## Mean nearest-neighbour distance, formation energy and bulk modulus of crystals that contain zinc

Here we look at 14 crystals that contain zinc. For each of them the table gives the mean nearest-neighbour distance, formation energy and bulk modulus, calculated with PET-MAD-S 1.6 in UPET.

| crystal | structure | mean nearest-neighbour distance (Å) | formation energy (eV/atom) | bulk modulus (GPa) |
|---|---|---|---|---|
| Mg3ZnHg2Te6 | P3m1 | 2.7727 | -0.70 | 37.4 |
| Mg2Zn3HgTe6 | P3m1 | 2.6963 | -0.68 | 40.6 |
| ZnCdTe2 | R3m | 2.6952 | -0.57 | 41.9 |
| MgZn3HgTe5 | R3m | 2.6766 | -0.60 | 42.2 |
| ZnHgSe2 | P6_3mc | 2.5142 | -0.53 | 52.1 |
| Zn3HgTeSe3 | Cm | 2.5121 | -0.63 | 52.5 |
| Zn4CdTeSe4 | R3m | 2.4960 | -0.76 | 53.6 |
| Zn3CdHgSe5 | Imm2 | 2.5038 | -0.71 | 55.0 |
| Zn2AlAgSe4 | I-42m | 2.4419 | -0.80 | 58.0 |
| Zn6Se5S | P3m1 | 2.4221 | -0.89 | 62.8 |
| Zn3Sn2PbAs2P4 | I2_12_12_1 | 2.4384 | -0.21 | 63.2 |
| Zn4HgS5 | R3m | 2.3493 | -0.84 | 69.8 |
| HfZn3AlGa2 | C2/c | 2.7563 | -0.17 | 85.7 |
| ZnSiN2 | P2_1/c | 1.7973 | -0.91 | 182.4 |

- Of all the crystals listed, ZnSiN2 has the highest bulk modulus, at 182.4 GPa. The lowest bulk modulus belongs to Mg3ZnHg2Te6, at 37.4 GPa.
- Crystals with a larger mean nearest-neighbour distance tend to have a lower bulk modulus.
- An exception is HfZn3AlGa2. Its mean nearest-neighbour distance (2.7563 Å) is larger than that of Zn4CdTeSe4 (2.4960 Å), while its bulk modulus (85.7 GPa) is higher than that of Zn4CdTeSe4 (53.6 GPa).